A table of electron affinity, ionisation energy and minimum direct gap for films that contain magnesium

The values in the following table, the electron affinity, ionisation energy and minimum direct gap of 6 films that contain magnesium, were obtained from vdW-DF2 calculations in SIESTA. The geometries were taken from an earlier relaxation with PBEsol, a method different from the one used here.

```
crystal         crystal structure                     film  electron affinity (eV)  ionisation energy (eV)  minimum direct gap (eV)
Mg2SiSnO6(100)                  –  10 Å, Sn at the surface                   4.374                    6.71                    2.340
MgGeO3(001)                  C2/c                   10.2 Å                   4.085                    6.48                    2.450
Mg2SiGeO6(100)                  –  10 Å, Ge at the surface                   4.398                    6.97                    2.591
Mg2TiSiO6(100)                  –  10 Å, Ti at the surface                   3.998                    7.03                    3.031
MgSiO3(100)                     –  10 Å, Si at the surface                   3.600                    6.78                    3.204
Mg5ZnO6(100)                 C2/m                   12.7 Å                   1.793                    5.31                    3.732
```

On the whole, the minimum direct gap is smaller where the electron affinity is larger, although the rule is not strict. Mg2SiGeO6(100) and Mg2SiSnO6(100) provide a counterexample. The electron affinity of Mg2SiGeO6(100) is larger (4.398 eV against 4.374 eV), but the minimum direct gap of Mg2SiGeO6(100) is larger (2.591 eV against 2.340 eV). Of the crystals in the table, Mg5ZnO6(100) has the largest minimum direct gap, at 3.732 eV, while Mg2SiSnO6(100) has the smallest, at 2.340 eV.